# Computed density and volume per atom for a set of crystals with the cubic perovskite structure that contain iodine

The table below lists the density and volume per atom of 8 crystals with the cubic perovskite structure that contain iodine, as calculated with SevenNet-0 in SevenNet. The mean atomic mass is taken from the chemical formula and does not depend on the calculations.

```
crystal,density (g/cm³),volume per atom (Å³),mean atomic mass (u)
KSnI3,3.71,48.2,107.70
CsTlI3,4.83,49.4,143.60
CsSnI3,4.24,49.5,126.46
RbSnI3,3.99,48.7,116.98
CsPbI3,4.57,52.4,144.16
TlPbI3,5.24,50.2,158.46
RbPbI3,4.31,51.9,134.67
CsCdI3,4.72,44.1,125.20
```

Across the table, crystals with a higher mean atomic mass mostly have a larger volume per atom as well, although the link is not strict. One exception is CsTlI3 compared with CsSnI3. Although the mean atomic mass of CsTlI3 is higher, at 143.60 u against 126.46 u, its volume per atom of 49.4 Å³ is smaller than the 49.5 Å³ of CsSnI3. The series KSnI3 48.2 Å³, RbSnI3 48.7 Å³, CsSnI3 49.5 Å³ differs in a single element that descends one group, and along it the volume per atom goes up each time.